### Table of degree of spin polarisation near the Fermi level, density of states near the Fermi level and net spin moment per atom for crystals that contain yttrium

We look at 9 crystals that contain yttrium in this table. The degree of spin polarisation near the Fermi level, density of states near the Fermi level and net spin moment per atom were calculated with PBEsol, using FLEUR MaX-R8.1. The crystal structures were relaxed beforehand with a different method, PBE. No calculation is behind the mean atomic mass. You can read it off the formula.

<table>
<tr><th>crystal</th><th>structure</th><th>mean atomic mass (u)</th><th>degree of spin polarisation (%)</th><th>DOS within 0.2 eV of the Fermi level (states/eV per atom)</th><th>net moment per atom (μB)</th></tr>
<tr><td>ErY</td><td>WC type</td><td>128.1</td><td>82.0</td><td>8.9</td><td>0.970</td></tr>
<tr><td>LaYFe2O6</td><td>P4/mmm</td><td>43.5</td><td>62.7</td><td>0.5</td><td>0.575</td></tr>
<tr><td>Y2MnFeO6</td><td>Fm-3m</td><td>38.5</td><td>77.6</td><td>0.3</td><td>0.698</td></tr>
<tr><td>YFeO3</td><td>cubic perovskite</td><td>38.5</td><td>67.1</td><td>0.5</td><td>0.526</td></tr>
<tr><td>YTiAl2O6</td><td>P-3m1</td><td>28.7</td><td>100.0</td><td>0.3</td><td>0.100</td></tr>
<tr><td>GdYAs2</td><td>R-3m</td><td>99.0</td><td>19.5</td><td>0.1</td><td>1.743</td></tr>
<tr><td>GdYP2</td><td>R-3m</td><td>77.0</td><td>21.8</td><td>0.1</td><td>1.742</td></tr>
<tr><td>SmY2ClO4</td><td>P4/mmm</td><td>53.5</td><td>100.0</td><td>0.7</td><td>0.625</td></tr>
<tr><td>Y4MgScFe2</td><td>R-3m</td><td>67.1</td><td>47.0</td><td>1.7</td><td>0.325</td></tr>
</table>

Of all crystals here, GdYAs2 has the largest net spin moment per atom: 1.743 μB. YTiAl2O6 has the smallest net spin moment per atom: 0.100 μB. Compare the mean atomic mass with the net spin moment per atom. On the whole, a higher mean atomic mass comes with a larger net spin moment per atom. Take Y4MgScFe2 and Y2MnFeO6. The mean atomic mass of Y4MgScFe2 is higher, 67.1 u against 38.5 u. But its net spin moment per atom is smaller, 0.325 μB against 0.698 μB. Among the crystals that contain oxygen, 5 in all, the mean net spin moment per atom is 0.505 μB. Among the others it is 1.195 μB.